Computed substitution energy and density of states near the Fermi level of phosphorus-doped crystals that contain nitrogen

We report the substitution energy and density of states near the Fermi level of 9 phosphorus-doped crystals that contain nitrogen. Each value was calculated with LDA, as implemented in VASP 6.6.1.

```
crystal    crystal structure                                                              defect  substitution energy (eV)  DOS within 0.4 eV of the Fermi level (states/eV per atom)
TaNbN2                  Pmm2                                           P-doped, cell of 32 atoms                       3.5                                                      0.111
NbW2C2N                 P3m1                                           P-doped, cell of 24 atoms                       3.0                                                      0.197
ZrHfN2                 P-6m2                                           P-doped, cell of 36 atoms                       4.1                                                      0.250
Hf3CN2                 P-3m1                                           P-doped, cell of 24 atoms                       1.7                                                      0.274
Ti2CN                   R-3m                                           P-doped, cell of 28 atoms                       1.6                                                      0.327
HfWN                    P31m                                           P-doped, cell of 27 atoms                       3.3                                                      0.360
TaNb2CN2                  C2  P-doped, +2.4% biaxial strain in the (100) plane, cell of 24 atoms                       0.2                                                      0.371
TaNbCN                   R3m                                           P-doped, cell of 28 atoms                       2.1                                                      0.383
Ti2Nb2CN3             I4/mmm                                           P-doped, cell of 32 atoms                       3.6                                                      0.423
```

Across these crystals, the substitution energy does not follow the density of states near the Fermi level in any clear way. Separating the 6 crystals that contain carbon from the rest gives a mean density of states near the Fermi level of 0.329 states/eV per atom for this group and 0.240 states/eV per atom for the remainder. Of the crystals in the table, P-doped Ti2Nb2CN3 has the highest density of states near the Fermi level (0.423 states/eV per atom) and P-doped TaNbN2 the lowest density of states near the Fermi level (0.111 states/eV per atom).

The defects are neutral, and their energies refer to atoms exchanged with the pure elements.